Calculated lattice parameter a, density and maximum zone-centre phonon frequency without LO shift for crystals of space group Pm-3m that contain nitrogen

For 6 crystals of space group Pm-3m that contain nitrogen, lattice parameter a, density and maximum zone-centre phonon frequency without LO shift were calculated with AM05 in SIESTA 5.4.2 and are given in the table.

| crystal | a (Å) | density (g/cm³) | max. phonon at Γ, no LO shift (cm⁻¹) |
|---|---|---|---|
| GaCu3N | 3.93 | 7.516 | 531 |
| Sc3InN | 4.43 | 5.029 | 485 |
| Zn3GaN | 4.12 | 6.669 | 458 |
| Y3InN | 4.78 | 6.032 | 414 |
| GaCd3N | 4.56 | 7.351 | 378 |
| La3InN | 5.10 | 6.827 | 313 |

In lattice parameter a, the table spanned 3.93 Å (GaCu3N) to 5.10 Å (La3InN). Where the maximum zone-centre phonon frequency without LO shift was higher, the lattice parameter a was mostly smaller. The comparison of Sc3InN with Zn3GaN ran the other way. With 485 cm⁻¹ against 458 cm⁻¹, Sc3InN had the higher maximum zone-centre phonon frequency without LO shift, yet its lattice parameter a of 4.43 Å was larger than the 4.12 Å of Zn3GaN.